Calculations with PBE in VASP gave the mean nearest-neighbour distance, minimum direct gap and electron affinity of 14 films with (100) faces. The table below shows the results.

| crystal | crystal structure | film | mean nearest-neighbour distance (Å) | minimum direct gap (eV) | electron affinity (eV) |
|---|---|---|---|---|---|
| BaLaGaO4(100) | I4mm | 6.0 Å | 2.10 | 1.46 | 2.7 |
| ZnHg2Te2Se(100) | I-4m2 | 9.0 Å | 2.66 | 0.67 | 4.4 |
| YTaO4(100) | I-4m2 | 8.0 Å | 1.98 | 3.95 | 3.0 |
| Cd4HgS5(100) | I-4m2 | 8.4 Å | 2.51 | 1.36 | 4.5 |
| Ga3BiAs2(100) | I-4m2 | 4.2 Å | 2.49 | 0.57 | 3.8 |
| Te5Se(100) | C2 | 11.7 Å | 2.74 | 0.64 | 4.6 |
| TiSnO4(100) | Cmmm | 10.0 Å | 1.96 | 1.00 | 6.5 |
| CaCdF4(100) | Pmmn | 7.8 Å | 2.30 | 3.78 | 3.3 |
| LiBeAs(100) | – | 9 Å, Li at the surface | 2.38 | 1.40 | 3.1 |
| MgZnO2(100) | Ama2 | 14.8 Å | 1.95 | 1.79 | 3.8 |
| Cd3TeSeS(100) | Imm2 | 4.4 Å | 2.58 | 1.61 | 3.8 |
| LiC(100) | Immm | 7.3 Å | 1.71 | 3.63 | 2.6 |
| MgSiO3(100) | C2/m | 5.2 Å | 1.78 | 2.83 | 3.6 |
| Ga3In2P5(100) | Imm2 | 6.0 Å | 2.40 | 0.93 | 4.7 |

Of the crystals in the table, Te5Se(100) has the largest mean nearest-neighbour distance, at 2.74 Å. LiC(100) has the smallest, at 1.71 Å. Most crystals with a larger minimum direct gap show a smaller mean nearest-neighbour distance. The tendency does not hold for Cd3TeSeS(100) and TiSnO4(100). The minimum direct gap of Cd3TeSeS(100) is larger: 1.61 eV against 1.00 eV. But its mean nearest-neighbour distance is larger: 2.58 Å against 1.96 Å. The minimum direct gap of YTaO4(100), 3.95 eV, is larger than the 2.83 eV of MgSiO3(100). Even so, the mean nearest-neighbour distance of YTaO4(100) is larger, at 1.98 Å compared with 1.78 Å for MgSiO3(100). This is also an exception.